Maximum atomic spin moment and gap between filled and empty levels of antimony-doped crystals that contain sulfur

Calculations with r2SCAN+D3(BJ) in VASP give the maximum atomic spin moment and gap between filled and empty levels shown here. The set holds 6 antimony-doped crystals that contain sulfur.

```
crystal,crystal structure,defect,max. spin moment of an atom (μB),gap between filled and empty levels (eV)
WMoTe2S2,Cm,"Sb-doped, cell of 36 atoms",0.3,0.0
Sn4Se7S,P3m1,"Sb-doped, cell of 36 atoms",0.2,0.2
AlS,P6_3mc,"Sb-doped, cell of 48 atoms",0.3,0.6
W2SeS3,P3m1,"Sb-doped, cell of 36 atoms",0.1,0.0
SiS2,P2_1/c,"Sb-doped, cell of 36 atoms",0.2,0.7
WMoS4,P-6m2,"Sb-doped, cell of 24 atoms",0.2,0.0
```

No clear link between maximum atomic spin moment and gap between filled and empty levels appears here. The 3 crystals that contain tungsten have a mean gap between filled and empty levels of 0.0 eV. The others average 0.5 eV.